Status of the ionisation energy and electron affinity calculations for films with (110) faces

So far I have finished 6 films with (110) faces. The table shows their ionisation energy and electron affinity, all calculated with BLYP in VASP 6.6.1. The starting point was a set of structures relaxed earlier with PBEsol.

```
crystal,crystal structure,film,ionisation energy (eV),electron affinity (eV)
ScPdSb(110),half-Heusler,8.9 Å,3.6,3.47
GaAlN2(110),P4/mmm,10.3 Å,4.0,3.42
Ge(110),diamond,"12.1 Å, H-capped",4.2,3.55
PtSnTe4(110),–,"11 Å, Pt at the surface",4.5,4.47
HfPtSn2Te8(110),–,"11 Å, Hf at the surface",4.6,4.31
BeSnP2(110),I-42d,9.5 Å,5.0,4.46
```

The ionisation energy ranges from 3.6 eV for ScPdSb(110) to 5.0 eV for BeSnP2(110). Broadly, a crystal with a larger electron affinity also has a higher ionisation energy in these results. The trend fails for ScPdSb(110) and GaAlN2(110). ScPdSb(110) leads in electron affinity, 3.47 eV to 3.42 eV, and yet its ionisation energy of 3.6 eV is lower than the 4.0 eV of GaAlN2(110). The 3 crystals that contain tin have a mean ionisation energy of 4.7 eV, while the others average 3.9 eV.